Below are maximum atomic spin moment and maximum gap near the Fermi level of 6 point defects in crystals that contain selenium. All values come from LDA calculations in VASP. All structures had been relaxed with PBE before these calculations.

\begin{tabular}{lrrrr}
\hline
crystal & crystal structure & defect & max. spin moment of an atom (μB) & max. gap near the Fermi level (eV) \\
\hline
Ga2HgSe4 & I-4 & 25\% Ti & 0.6 & 0.850 \\
HfSeS & – & Se vacancy, sheet, cell of 35 atoms & 0.0 & 0.960 \\
ZrSeS & – & Se vacancy (site 2 of 3), sheet, cell of 23 atoms & 0.0 & 1.036 \\
Mo3Se2S4 & – & I-doped, sheet, cell of 27 atoms & 0.4 & 1.197 \\
Ga2In2SeS3 & Pm & Pb-doped, cell of 32 atoms & 0.2 & 0.853 \\
Al2TeSe & – & Bi-doped, sheet, cell of 48 atoms & 0.3 & 1.237 \\
\hline
\end{tabular}

In this set, the maximum gap near the Fermi level does not follow the maximum atomic spin moment in any clear way.